Using VASP with PBEsol, I obtained the band gap and electron affinity of 12 films with (010) faces, listed in the table below. Prior to these calculations, the crystal structures were relaxed with PBE.

| crystal | crystal structure | film | band gap (eV) | electron affinity (eV) |
|---|---|---|---|---|
| BaPSe3(010) | P2_1/c | 8.1 Å | 0.1 | 4.22 |
| Sn3Te2(010) | P2_1/m | 6.0 Å | 0.2 | 4.16 |
| Si7Ge(010) | Cmm2 | 19.0 Å, H-capped | 0.4 | 4.02 |
| AgBiS(010) | Pnma | 6.6 Å | 0.5 | 4.38 |
| SnSiO4(010) | Cmmm | 9.8 Å | 1.2 | 5.85 |
| GaInS3(010) | Cm | 5.7 Å | 1.3 | 4.71 |
| AlGaSe3(010) | Cc | 6.8 Å | 1.5 | 4.27 |
| ZnGeN2(010) | Pna2_1 | 6.5 Å | 1.5 | 4.49 |
| Al2AsP(010) | Cm | 4.0 Å | 2.0 | 3.81 |
| HfSnO4(010) | Cmmm | 6.9 Å | 2.5 | 5.06 |
| TiO2(010) | Pbca | 9.3 Å | 2.6 | 5.35 |
| ZrHfO4(010) | Pmmn | 3.6 Å | 3.7 | 2.63 |

The smallest electron affinity in this set is that of ZrHfO4(010) (2.63 eV), and the largest is that of SnSiO4(010) (5.85 eV). In this table I see no clear relation between the electron affinity and the band gap. Averaged over the 3 crystals that contain tin, the electron affinity is 5.02 eV. For the remaining crystals, the mean is 4.21 eV.